**Table of mean nearest-neighbour distance, lattice parameter c and minimum direct gap for crystals of space group I-42d that contain selenium**

This table gives mean nearest-neighbour distance, lattice parameter c and minimum direct gap for 10 crystals of space group I-42d that contain selenium. The values are not measured. They were calculated with LDA, using GPAW 26.7.0. Unlike the other columns, the mean atomic mass is fixed by the formula and needs no calculation.

| crystal | mean atomic mass (u) | mean nearest-neighbour distance (Å) | c (Å) | minimum direct gap (eV) |
|---|---|---|---|---|
| Mg2SeS | 40 | 2.455 | 11.437 | 2.88 |
| LiGaSe2 | 59 | 2.421 | 10.734 | 2.13 |
| SiSe2 | 62 | 2.280 | 9.102 | 2.08 |
| MgCdSe2 | 74 | 2.555 | 11.911 | 1.47 |
| CuBSe2 | 58 | 2.131 | 9.579 | 1.34 |
| Al2GeSe | 51 | 2.442 | 11.479 | 1.28 |
| AlCuSe2 | 62 | 2.373 | 10.947 | 1.01 |
| LiTlSe2 | 92 | 2.521 | 11.894 | 0.85 |
| GaAgSe2 | 84 | 2.451 | 11.062 | 0.16 |
| GaCuSe2 | 73 | 2.373 | 10.997 | 0.16 |

The lattice parameter c is largest for MgCdSe2, at 11.911 Å, and smallest for SiSe2, at 9.102 Å. The mean nearest-neighbour distance and the lattice parameter c tend to rise together: a larger mean nearest-neighbour distance usually goes with a larger lattice parameter c. The tendency does not hold for LiGaSe2 and GaCuSe2. For LiGaSe2, the mean nearest-neighbour distance is 2.421 Å and the lattice parameter c is 10.734 Å. For GaCuSe2, they are 2.373 Å and 10.997 Å. So LiGaSe2 has the larger mean nearest-neighbour distance but the smaller lattice parameter c.